I ran RPBE calculations in VASP on 6 films that contain cobalt to get their maximum atomic spin moment, work function and density of states near the Fermi level. The table gives the results. The geometries come from an earlier relaxation with PBE.

| crystal | crystal structure | film | max. spin moment of an atom (μB) | work function (eV) | DOS within 0.2 eV of the Fermi level (states/eV per atom) |
|---|---|---|---|---|---|
| SrCo2As2(101) | I4/mmm | 11.3 Å | 0.0 | 4.111 | 0.8 |
| CoCu2(001) | I4/mmm | 5.6 Å | 1.7 | 4.483 | 0.9 |
| CoAg(11-20) | WC type | 8.1 Å | 1.8 | 4.009 | 1.1 |
| Co2PdPt(110) | Pmmm | 8.7 Å | 2.0 | 4.861 | 1.3 |
| Co2Rh(10-10) | CdI2 type | 11.3 Å | 2.0 | 4.438 | 1.3 |
| CoRh(11-20) | WC type | 8.0 Å | 2.1 | 4.234 | 1.3 |

I see the maximum atomic spin moment and the density of states near the Fermi level rising together in most cases: a crystal with a larger maximum atomic spin moment usually has a higher density of states near the Fermi level.